The Young's modulus, Drude plasma energy and elastic constant C11 of crystals that contain cobalt

Calculations with PBEsol in the unnamed code gave the Young's modulus, Drude plasma energy and elastic constant C11 of 9 crystals that contain cobalt. The table below shows the results.

```
crystal   structure  Young's modulus (GPa)  Drude plasma energy (eV)  C11 (GPa)
AlCoCu2        P4mm                  146.4                       4.4        187
Al2CoAg     Heusler                  126.2                       6.0        175
TaAlCoCu       P4mm                  225.5                       4.6        270
CoCu2Mo        P4mm                  226.4                       5.0        325
CoCuRhMo      I-4m2                  249.8                       4.6        347
CoGe      CsCl type                   96.0                       6.0        213
AlGa2Co2      P-3m1                  197.6                       4.8        256
Ta2Al3Co       R-3m                  293.4                       3.6        332
Al2CoAu     Heusler                   89.1                       6.0        173
```

The Drude plasma energy and the Young's modulus tend to move in opposite directions. A higher Drude plasma energy usually goes with a lower Young's modulus. Compare CoCu2Mo and AlCoCu2. The Drude plasma energy is 5.0 eV for CoCu2Mo and 4.4 eV for AlCoCu2. The Young's modulus is 226.4 GPa for CoCu2Mo and 146.4 GPa for AlCoCu2. So CoCu2Mo has the higher Drude plasma energy but the higher Young's modulus.